# Crystals that contain lanthanum: volume per atom, density and maximum zone-centre phonon frequency without LO shift

The table below lists the volume per atom, density and maximum zone-centre phonon frequency without LO shift of 11 crystals that contain lanthanum, all calculated at the SevenNet-0 level with SevenNet 0.13.0.

```
crystal              volume per atom (Å³)  density (g/cm³)  max. phonon at Γ, no LO shift (cm⁻¹)
KLaHf2O6 (Amm2)                      14.1             7.42                                   747
La2ScAlO6 (Fm-3m)                    12.2             6.08                                   781
NaLaRu2O6 (I-42m)                    12.0             6.36                                   552
LaRu2Si2 (I4/mmm)                    18.0             7.32                                   328
La2Y2N3F3 (Pm)                       17.4             5.30                                   580
NaLaSn2O6 (Amm2)                     13.7             6.02                                   746
LaLuAl2O6 (P-3m1)                    12.5             6.15                                   855
La2FeMoSn2 (P-4m2)                   25.5             7.24                                   182
LiLaTe2O8 (I-4)                      14.0             5.22                                   721
KLaTi2O6 (I-42m)                     12.2             5.05                                   765
LaMnCuIr2As12 (P-1)                  18.6             8.09                                   242
```

Taken as a whole, the table shows the maximum zone-centre phonon frequency without LO shift decreasing as the volume per atom increases, albeit not in every case. Compare KLaHf2O6 with NaLaRu2O6. With 14.1 Å³ against 12.0 Å³, KLaHf2O6 has a larger volume per atom, yet its maximum zone-centre phonon frequency without LO shift of 747 cm⁻¹ is higher than the 552 cm⁻¹ of NaLaRu2O6. For the other crystals the mean maximum zone-centre phonon frequency without LO shift is 333 cm⁻¹, while for the 7 that contain oxygen it is 738 cm⁻¹. The calculations leave open whether every crystal considered here can be produced, and certain of them are known only as hypothetical structures.